The following table gathers 7 crystals of space group Ccce, together with their densities of states near the Fermi level as calculated at the r2SCAN level in VASP. Before these calculations, all structures were relaxed with a different method, PBEsol. Keep in mind that the mean atomic mass needs no calculation at all: the formula alone determines it.

```
crystal  mean atomic mass (u)  DOS within 0.2 eV of the Fermi level (states/eV per atom)
PtSn4                  133.98                                                      0.298
Al4Cu                   34.29                                                      0.303
PdSn4                  116.25                                                      0.319
AuSn4                  134.36                                                      0.394
PtPb4                  204.78                                                      0.441
AuPb4                  205.15                                                      0.476
Al4Co                   33.37                                                      0.629
```

As for the density of states near the Fermi level, the two ends of the range are marked by Al4Co with 0.629 states/eV per atom and by PtSn4 with 0.298 states/eV per atom. The mean atomic mass and the density of states near the Fermi level do not appear to be related in any clear way for these crystals. Grouping the crystals gives the following means for the density of states near the Fermi level: 0.337 states/eV per atom for the 3 that contain tin, and 0.462 states/eV per atom for the remainder.